## Computed density, Fermi velocity and mean nearest-neighbour distance of selected crystals that contain bismuth

Below are the density, Fermi velocity and mean nearest-neighbour distance of 10 crystals that contain bismuth. The values are results of revTPSS calculations carried out with VASP. The mean atomic mass is not a result of the calculations. It follows directly from the chemical formula.

```
crystal	structure	mean atomic mass (u)	density (g/cm³)	mean Fermi velocity (×10⁵ m/s)	mean nearest-neighbour distance (Å)
ScBi	rock salt	127.0	7.91	6.5	2.987
YBi	rock salt	148.9	7.98	7.4	3.141
LaBi	rock salt	173.9	8.05	5.5	3.299
MnBi	NiAs type	132.0	9.88	5.9	2.834
CdBi2	P6/mmm	176.8	10.12	8.9	3.223
LuBi	rock salt	192.0	10.91	7.5	3.080
TlBi	R-3m	206.7	11.44	9.8	3.462
TlBi	CsCl type	206.7	11.58	10.9	3.377
Ag2HgBi	F-43m	156.3	12.03	7.8	3.038
PtBi	NiAs type	202.0	14.85	9.1	2.805
```

With 10.9 ×10⁵ m/s, TlBi (CsCl type) has the highest Fermi velocity in the table, while LaBi has the lowest, 5.5 ×10⁵ m/s. The mean atomic mass and the Fermi velocity tend to increase together: crystals with a higher mean atomic mass mostly have a higher Fermi velocity. LaBi has a higher mean atomic mass than ScBi (173.9 u against 127.0 u), but its Fermi velocity is lower (5.5 ×10⁵ m/s against 6.5 ×10⁵ m/s).